## Elastic constant C11, shear modulus, elastic constant C12 and mean nearest-neighbour distance of crystals of the Cu3Au type

Below are the elastic constant C11, shear modulus, elastic constant C12 and mean nearest-neighbour distance of 11 crystals of the Cu3Au type. They come from PET-MAD-S 1.6 calculations in UPET 0.3.1.

```
crystal  C11 (GPa)  shear modulus (GPa)  C12 (GPa)  mean nearest-neighbour distance (Å)
SrBi3           51                    9       42.8                               3.5691
AgSn3           58                    8       50.5                               3.2563
Ag3Sb          129                   22       85.1                               3.0100
Ag3Sn           87                   17       63.2                               2.9949
Ti3Sn          130                   40       91.0                               2.9403
InPt3          241                   64      147.0                               2.8394
GaPt3          278                   68      182.2                               2.7643
AlPt3          302                   91      168.1                               2.7559
ZnPt3          264                   68      183.5                               2.7542
Al3Cu          170                   44       64.3                               2.7375
TaRh3          384                  143      167.2                               2.7351
```

For elastic constant C12, ZnPt3 stands at the top with 183.5 GPa. SrBi3 stands at the bottom with 42.8 GPa. The elastic constant C12 largely follows the elastic constant C11. Crystals with a higher elastic constant C11 mostly show a higher elastic constant C12. Compare TaRh3 with ZnPt3. The elastic constant C11 of TaRh3 is higher, at 384 GPa against 264 GPa. But its elastic constant C12 is lower, at 167.2 GPa against 183.5 GPa. The mean elastic constant C12 is 170.2 GPa among the 4 crystals that contain platinum and 80.6 GPa among the remaining ones. Along AlPt3 168.1 GPa, GaPt3 182.2 GPa, InPt3 147.0 GPa, the elastic constant C12 changes direction. The series differs in one element, which moves down its group.